# Elastic constant C44, volume per atom and band gap of crystals that contain silicon from calculation

We calculated the elastic constant C44, volume per atom and band gap of 9 crystals that contain silicon with HISS, using the unnamed code, and collect the results in the table below.

```
crystal,structure,C44 (GPa),volume per atom (Å³),band gap (eV)
BaMgSi3,I-4m2,12.42,22.150,0.0
MgAg2SiSe4,I-42m,21.83,25.131,2.3
MgCu2SiSe4,I-42m,36.73,22.035,2.6
Ca6SiGeO2,P4/mmm,57.61,20.779,0.7
SiGeSn2O8,I-4m2,74.74,10.711,5.2
Ti2SiGeO8,I-4m2,82.11,9.834,5.3
NiSi2,fluorite,96.90,12.746,0.0
Zn2SiSnO6,R3,112.45,9.598,5.5
CaSiO3,cubic perovskite,238.98,8.965,7.3
```

For the majority of entries, a crystal whose volume per atom is larger than that of another has a lower elastic constant C44. Comparing MgAg2SiSe4 and BaMgSi3 shows a deviation from this behaviour, since MgAg2SiSe4 combines a larger volume per atom (25.131 Å³ against 22.150 Å³) with an elastic constant C44 that is higher (21.83 GPa against 12.42 GPa). Separating the 3 crystals that contain magnesium from the rest gives mean values of the elastic constant C44 of 23.66 GPa and 110.47 GPa, respectively.